# Crystals of space group P-4m2: Debye temperature, band gap and Poisson's ratio

We calculated the Debye temperature, band gap and Poisson's ratio of 15 crystals of space group P-4m2. The method was PBEsol, and the program was GPAW.

| crystal | elastic Debye temperature (K) | band gap (eV) | Poisson's ratio |
|---|---|---|---|
| CdZnS2 | 275.7 | 1.37 | 0.344 |
| GeC3 | 1059.3 | 1.17 | 0.169 |
| Si3Ge | 518.6 | 0.24 | 0.227 |
| Ge3Sn | 290.5 | 0.00 | 0.246 |
| ScInN2 | 394.5 | 1.25 | 0.360 |
| ZnHgS2 | 229.6 | 0.51 | 0.350 |
| Co2IN | 182.3 | 0.00 | 0.444 |
| Si7Ge8Sn | 413.6 | 0.21 | 0.226 |
| In2SbAs | 209.9 | 0.00 | 0.303 |
| CsKCdSe2 | 146.1 | 0.86 | 0.353 |
| Ge3Pb | 224.1 | 0.00 | 0.279 |
| GaAgSe2 | 205.8 | 0.00 | 0.366 |
| Cu2BrCl | 186.5 | 0.47 | 0.409 |
| GaInAs2 | 272.6 | 0.00 | 0.282 |
| AlBP2 | 699.5 | 0.51 | 0.236 |

- The Poisson's ratio generally decreases with increasing Debye temperature. This holds for most, though not necessarily all, of the crystals.
- Compare ScInN2 with Ge3Pb. The Debye temperature is 394.5 K for ScInN2 and 224.1 K for Ge3Pb. The Poisson's ratio, however, is 0.360 for ScInN2 and 0.279 for Ge3Pb, so that of ScInN2 is higher.
- The Debye temperature of GeC3 is the highest in this set, at 1059.3 K. At the other end, CsKCdSe2 has a Debye temperature of 146.1 K.